## Gap between filled and empty levels and maximum atomic spin moment of point defects in crystals that contain oxygen

Below, gap between filled and empty levels and maximum atomic spin moment for 10 point defects in crystals that contain oxygen. All of it was calculated in VASP 6.6.1 at the TASK level. The atoms sit where a prior HSE06 relaxation put them.

| crystal | crystal structure | defect | gap between filled and empty levels (eV) | max. spin moment of an atom (μB) |
|---|---|---|---|---|
| Al2O3 | R-3c | Fe-doped, cell of 40 atoms | 2.7 | 4.239 |
| Sc2Ge2O7 | C2/m | P-doped, cell of 33 atoms | 1.5 | 0.395 |
| Sr2GeO4 | Ama2 | La-doped, cell of 28 atoms | 1.5 | 0.242 |
| In2O3 | R-3c | Au-doped, cell of 30 atoms | 1.0 | 0.907 |
| Sr2SnO4 | Cmce | V-doped, cell of 28 atoms | 0.8 | 1.067 |
| Sc6TeO12 | R-3 | Ti-doped, cell of 38 atoms | 0.8 | 0.245 |
| KPH2O4 | Fdd2 | Si-doped, cell of 32 atoms | 0.7 | 0.425 |
| YTaO4 | C2/c | 25% Mo | 0.7 | 0.858 |
| Ti3Pb2O8 | C2/m | Sb-doped, cell of 26 atoms | 0.5 | 0.719 |
| MgMoO4 | C2/m | V-doped, cell of 24 atoms | 0.4 | 0.444 |

Looking at gap between filled and empty levels, the range runs from 0.4 eV for V-doped MgMoO4 up to 2.7 eV for Fe-doped Al2O3. In this table, gap between filled and empty levels and maximum atomic spin moment show no clear relation.